This table contains minimum direct gaps of 14 crystals that contain germanium. The values come from mBJ calculations run in VASP 6.6.1. The crystal structures were relaxed with r2SCAN beforehand. Mean atomic masses are derived from the formulas, not from the calculations.

\begin{tabular}{lrrr}
\hline
crystal & structure & minimum direct gap (eV) & mean atomic mass (u) \\
\hline
Li2GeO3 & Cmc2\_1 & 5.9 & 22.42 \\
Ti2SiGeO8 & Imm2 & 2.9 & 27.04 \\
Mg3ZnSi2Ge2N8 & P1 & 4.5 & 28.24 \\
TiGeO4 & Cmmm & 2.5 & 30.75 \\
ZrTiGe2O8 & P2 & 3.9 & 34.36 \\
GeSe2O6 & P2\_1/c & 5.7 & 36.29 \\
Sc2HfGeO7 & Cm & 5.9 & 41.18 \\
MgGe2SnN4 & Cm & 2.3 & 43.04 \\
HfGe3O8 & Cmmm & 3.8 & 43.70 \\
Hf2TiGeO8 & Cm & 3.9 & 50.46 \\
LaGeNO2 & Pmma & 0.6 & 51.51 \\
Si5Ge5Sn2 & Cm & 0.6 & 61.75 \\
Sc2GeTe3Se & Imm2 & 0.7 & 89.19 \\
GeSnTe2 & C2/m & 0.4 & 111.63 \\
\hline
\end{tabular}

Crystals with a higher mean atomic mass tend to have a smaller minimum direct gap. The tendency does not hold for Sc2HfGeO7 compared with Ti2SiGeO8. With mean atomic mass values of 41.18 u and 27.04 u, their minimum direct gaps are 5.9 eV and 2.9 eV, so the minimum direct gap of Sc2HfGeO7 is larger. Mean minimum direct gap: 1.1 eV for the 3 crystals that contain tin, 3.7 eV for the remaining ones. Some of these crystals exist only on paper, and calculations of this kind cannot show whether all of them can be made.